Calculations with PBEsol+D3 in SIESTA supplied the minimum direct gap and lattice parameter a shown for the 6 crystals of space group P-4m2 in this table.

```
crystal,minimum direct gap (eV),a (Å)
InAlN2,1.28,3.30
AlBN2,2.93,2.80
Ga3AlAs4,0.85,4.02
AlGa3Sb4,0.38,4.34
AlGa3P4,1.52,3.86
In2AsP,0.20,4.23
```

The largest lattice parameter a in the set belongs to AlGa3Sb4 (4.34 Å), and the smallest belongs to AlBN2 (2.80 Å). The minimum direct gap and the lattice parameter a largely move against each other, and a smaller lattice parameter a is found mostly among the crystals whose minimum direct gap is larger. Among the crystals that break the pattern are AlGa3Sb4 and In2AsP, where a larger minimum direct gap for AlGa3Sb4 (0.38 eV against 0.20 eV) goes with a larger lattice parameter a (4.34 Å against 4.23 Å). Averaged over the 3 crystals that contain gallium, the lattice parameter a is 4.07 Å, against 3.44 Å for the rest.